Crystals of space group P-31m: elastic constant C13, maximum zone-centre phonon frequency without LO shift, lattice parameter c and elastic constant C12

The table lists the elastic constant C13, maximum zone-centre phonon frequency without LO shift, lattice parameter c and elastic constant C12 of 10 crystals of space group P-31m. All values were calculated with PET-OMAD-S in UPET.

<table>
<tr><th>crystal</th><th>C13 (GPa)</th><th>max. phonon at Γ, no LO shift (cm⁻¹)</th><th>c (Å)</th><th>C12 (GPa)</th></tr>
<tr><td>Ta2PbO6</td><td>56.66</td><td>730</td><td>5.285</td><td>120.65</td></tr>
<tr><td>SrAs2O6</td><td>55.55</td><td>720</td><td>5.429</td><td>106.00</td></tr>
<tr><td>Nb6C5N</td><td>155.70</td><td>720</td><td>5.378</td><td>180.82</td></tr>
<tr><td>PbAs2O6</td><td>63.10</td><td>706</td><td>5.482</td><td>110.10</td></tr>
<tr><td>HgAs2O6</td><td>72.79</td><td>700</td><td>4.981</td><td>138.85</td></tr>
<tr><td>Nb2PbO6</td><td>54.22</td><td>697</td><td>5.256</td><td>116.44</td></tr>
<tr><td>BaW2O6</td><td>65.37</td><td>646</td><td>5.510</td><td>94.69</td></tr>
<tr><td>SrSb2O6</td><td>49.72</td><td>632</td><td>5.367</td><td>103.08</td></tr>
<tr><td>PbSb2O6</td><td>56.41</td><td>619</td><td>5.367</td><td>108.05</td></tr>
<tr><td>AuPd2Te6</td><td>57.57</td><td>176</td><td>4.948</td><td>50.25</td></tr>
</table>

A higher maximum zone-centre phonon frequency without LO shift usually goes with a higher elastic constant C12 here. This is a tendency, not a strict rule. SrAs2O6 and Nb2PbO6 do not fit the tendency. The maximum zone-centre phonon frequency without LO shift is 720 cm⁻¹ for SrAs2O6 and 697 cm⁻¹ for Nb2PbO6. The elastic constant C12 is 106.00 GPa for SrAs2O6 and 116.44 GPa for Nb2PbO6, so the elastic constant C12 of SrAs2O6 is lower.